Elastic constant C33, volume per atom and formation energy for a set of crystals of space group P-3m1 that contain oxygen

Below are elastic constant C33, volume per atom and formation energy for 7 crystals of space group P-3m1 that contain oxygen. These are calculated values, obtained with PBEsol in GPAW 26.7.0. The mean atomic mass is not a calculated result. It follows from the formula.

| crystal | C33 (GPa) | volume per atom (Å³) | mean atomic mass (u) | formation energy (eV/atom) |
|---|---|---|---|---|
| Sr3HfTi2O9 | 301.59 | 12.52 | 45 | -3.275 |
| Ba3SeO2 | 95.31 | 25.06 | 87 | -2.277 |
| Mg2GeO4 | 323.67 | 11.12 | 26 | -2.329 |
| Sr3SeO2 | 123.02 | 20.63 | 62 | -2.415 |
| ZrPb2O6 | 137.76 | 11.97 | 67 | -1.705 |
| LaLuO3 | 160.25 | 14.27 | 72 | -3.442 |
| Ca3SeO2 | 154.12 | 17.02 | 39 | -2.523 |

- For Mg2GeO4 the elastic constant C33 is 323.67 GPa, the highest value here. For Ba3SeO2 it is 95.31 GPa, the lowest value.
- A larger volume per atom tends to go with a lower elastic constant C33. This is a tendency, not a strict rule.
- The tendency does not hold for LaLuO3 and ZrPb2O6. Here LaLuO3 has the larger volume per atom, 14.27 Å³ against 11.97 Å³, but a higher elastic constant C33, 160.25 GPa against 137.76 GPa.
- The mean elastic constant C33 is 124.15 GPa for crystals that contain selenium, of which there are 3. For the rest it is 230.82 GPa.
- Down the group, with only one element changed, the elastic constant C33 falls steadily: Ca3SeO2 154.12 GPa, Sr3SeO2 123.02 GPa, Ba3SeO2 95.31 GPa.